**Computed values for crystals of space group Cm: effective hole mass and effective electron mass**

The table lists the effective hole mass and effective electron mass of 15 crystals of space group Cm, calculated with r2SCAN in the unnamed plane-wave code. These calculations use structures that had already been relaxed with PBE. Unlike the other columns, the mean atomic mass comes from the formula alone and was not calculated.

```
crystal      hole mass (mₑ)  electron mass (mₑ)  mean atomic mass (u)
Ga2In3As2P3            0.12                 0.1                  72.7
GaIn5P6                0.16                 0.1                  69.1
Al2SbAs                0.22                 0.2                  62.7
Al2GaAs3               0.25                 0.2                  58.1
AlGa2In3P6             0.26                 0.1                  58.1
Al5Sb2As2P             0.35                 0.4                  55.9
ZnCdGe2O4              0.96                 1.1                  48.4
Sc3GaInN5              0.48                 0.7                  38.9
Al2Ga3InN6             0.66                 0.2                  38.5
Mg2ZnCdO4              0.96                 0.3                  36.3
GaAlN2                 0.66                 0.3                  31.2
Na4SiGeS5O             1.30                 0.6                  30.7
Mg2Al3InO8             3.67                 0.3                  26.6
Al3Ga2BN6              0.70                 0.3                  26.3
Sc2Al3BN6              2.66                 0.8                  22.1
```

The mean atomic mass mostly runs against the effective hole mass: crystals with a larger effective hole mass generally show a lower mean atomic mass. Compare ZnCdGe2O4 with GaAlN2: the effective hole mass is larger for ZnCdGe2O4 (0.96 mₑ) than for GaAlN2 (0.66 mₑ), while the mean atomic mass of ZnCdGe2O4 (48.4 u) is higher than that of GaAlN2 (31.2 u). This is an exception to the tendency. Another case is Na4SiGeS5O against Al3Ga2BN6. With 1.30 mₑ, Na4SiGeS5O has a larger effective hole mass than Al3Ga2BN6, which has 0.70 mₑ. Even so, the mean atomic mass of Na4SiGeS5O, 30.7 u, is higher than that of Al3Ga2BN6, 26.3 u. Averaged over the 4 crystals that contain oxygen, the effective hole mass comes to 1.72 mₑ, compared with 0.59 mₑ for the rest.